**Values of band gaps for crystals that contain sulfur**

Calculations with r2SCAN+rVV10 in VASP 6.6.1 gave band gaps for 10 crystals that contain sulfur. The table collects the results. The structures used here come from an earlier relaxation with PBE+D3(BJ). The mean atomic mass is taken from the formula, not from the calculations.

| crystal | band gap (eV) | mean atomic mass (u) |
|---|---|---|
| BiSI (Pnma) | 2.036 | 122.6 |
| Sb2S3 (Pnma) | 1.315 | 67.9 |
| InSb3S6 (R3m) | 0.570 | 67.2 |
| Bi2Sb2Te5S (Pm) | 0.407 | 133.2 |
| Sb4Se3S3 (Cm) | 0.151 | 82.0 |
| Ta2ReMoS8 (Cm) | 0.000 | 75.0 |
| ReMoS4 (Pm) | 0.000 | 68.4 |
| VSnSeS3 (P3m1) | 0.000 | 57.5 |
| Ti5Te4Se5S (P3m1) | 0.000 | 78.4 |
| NbSn2Se3S3 (P3m1) | 0.000 | 73.7 |

In this table the mean atomic mass and the band gap show no clear relation. Averaged over the 4 crystals that contain selenium, the band gap is 0.038 eV. Averaged over the others, it is 0.721 eV. The crystals Sb2S3 and ReMoS4 have nearly the same mean atomic mass, 67.9 u and 68.4 u. Their band gap differs clearly, with 1.315 eV for Sb2S3 and 0.000 eV for ReMoS4.